The table gives maximum zone-centre phonon frequency without LO shift, lattice parameter a and elastic constant C12 for 7 crystals of space group P6_222, calculated with PET-OMat-S in UPET 0.3.1.

| crystal | max. phonon at Γ, no LO shift (cm⁻¹) | a (Å) | C12 (GPa) |
|---|---|---|---|
| WSi2 | 415.0 | 4.618 | 84.3 |
| MoSi2 | 410.7 | 4.626 | 74.4 |
| MoPb2 | 145.8 | 5.537 | 58.8 |
| Mg2Pt | 296.5 | 5.466 | 56.0 |
| Al2Sn | 191.8 | 5.306 | 52.0 |
| CrSn2 | 193.9 | 5.352 | 47.5 |
| Mg2Pd | 276.4 | 5.470 | 47.2 |

Broadly, as the maximum zone-centre phonon frequency without LO shift rises here, the lattice parameter a falls. Mg2Pt and Al2Sn are an exception. The maximum zone-centre phonon frequency without LO shift of Mg2Pt, 296.5 cm⁻¹, exceeds that of Al2Sn, 191.8 cm⁻¹, yet the lattice parameter a of Mg2Pt is larger: 5.466 Å against 5.306 Å. The maximum zone-centre phonon frequency without LO shift ranges from 145.8 cm⁻¹ for MoPb2 to 415.0 cm⁻¹ for WSi2.